**Table of density, mean nearest-neighbour distance and shear modulus for crystals that contain zirconium**

Listed below are the density, mean nearest-neighbour distance and shear modulus of 9 crystals that contain zirconium. The numbers come from calculations with PW91 as the method and SIESTA as the code.

```
crystal          structure  density (g/cm³)  mean nearest-neighbour distance (Å)  shear modulus (GPa)
ZrGeO4                Cmmm              5.4                                1.979                97.97
CsRbZrF6              P3m1              4.2                                2.247                12.91
PbZrO3    cubic perovskite              7.9                                2.265                77.86
ZrSi             rock salt              5.0                                2.703                47.37
ZrAs             rock salt              6.7                                2.744                61.20
ZrCu             CsCl type              7.4                                2.820                30.63
Li4ZrTi3              I4mm              2.9                                2.868                17.39
Li2ZrTi               Imma              3.2                                2.926                16.89
Li4Zr3Ti              I4mm              3.5                                2.987                16.61
```

Crystals with a higher shear modulus tend to have a higher density as well. Li4ZrTi3 and CsRbZrF6 go against this tendency: Li4ZrTi3 has the higher shear modulus (17.39 GPa against 12.91 GPa), yet its density is lower, 2.9 g/cm³ against 4.2 g/cm³. The highest shear modulus in this set belongs to ZrGeO4 (97.97 GPa) and the lowest to CsRbZrF6 (12.91 GPa). Averaged over the 3 crystals that contain titanium, the shear modulus is 16.96 GPa, and over the remaining ones it is 54.66 GPa.